Tabulated are calculated mean nearest-neighbour distance and density (PBE, VASP) for 14 crystals that contain carbon.

```json
[
  {"crystal": "Ta2CN (Pmma)", "mean nearest-neighbour distance (Å)": 2.1885, "density (g/cm³)": 14.524},
  {"crystal": "Hf2Ta3C5 (C2/m)", "mean nearest-neighbour distance (Å)": 2.2509, "density (g/cm³)": 13.643},
  {"crystal": "Ta4CBr (P4mm)", "mean nearest-neighbour distance (Å)": 2.5129, "density (g/cm³)": 13.002},
  {"crystal": "Hf4CN (P-42_1m)", "mean nearest-neighbour distance (Å)": 2.2494, "density (g/cm³)": 12.853},
  {"crystal": "Ta2Nb2CN3 (Cm)", "mean nearest-neighbour distance (Å)": 2.1712, "density (g/cm³)": 11.384},
  {"crystal": "TaV4CN4 (P3m1)", "mean nearest-neighbour distance (Å)": 2.0970, "density (g/cm³)": 8.107},
  {"crystal": "Ti2MoSiC2 (P6_3mc)", "mean nearest-neighbour distance (Å)": 2.2060, "density (g/cm³)": 5.652},
  {"crystal": "Si3Ge2PbC2 (Cmm2)", "mean nearest-neighbour distance (Å)": 2.1182, "density (g/cm³)": 5.508},
  {"crystal": "ZrHfAl4C5 (R3m)", "mean nearest-neighbour distance (Å)": 2.0919, "density (g/cm³)": 5.494},
  {"crystal": "Si3GeSn2C4 (P3m1)", "mean nearest-neighbour distance (Å)": 2.0402, "density (g/cm³)": 4.937},
  {"crystal": "HfTi2Si3C6 (Cm)", "mean nearest-neighbour distance (Å)": 1.9501, "density (g/cm³)": 4.847},
  {"crystal": "ZrSi5Ge2C4 (Pmm2)", "mean nearest-neighbour distance (Å)": 2.0563, "density (g/cm³)": 4.050},
  {"crystal": "Si4GeC5 (P3m1)", "mean nearest-neighbour distance (Å)": 1.9039, "density (g/cm³)": 3.757},
  {"crystal": "SiC (P6_3mc)", "mean nearest-neighbour distance (Å)": 1.8943, "density (g/cm³)": 3.172}
]
```

- Ta4CBr has the largest mean nearest-neighbour distance (2.5129 Å), SiC the smallest (1.8943 Å).
- Where the mean nearest-neighbour distance is larger, the density is usually higher too.
- The trend does not hold for Ta4CBr and Ta2CN: with a larger mean nearest-neighbour distance (2.5129 Å against 2.1885 Å), Ta4CBr has a lower density (13.002 g/cm³ against 14.524 g/cm³).
- For Ta2CN and Ti2MoSiC2, the mean nearest-neighbour distances are close (2.1885 Å, 2.2060 Å), the densities distinctly apart (14.524 g/cm³, 5.652 g/cm³).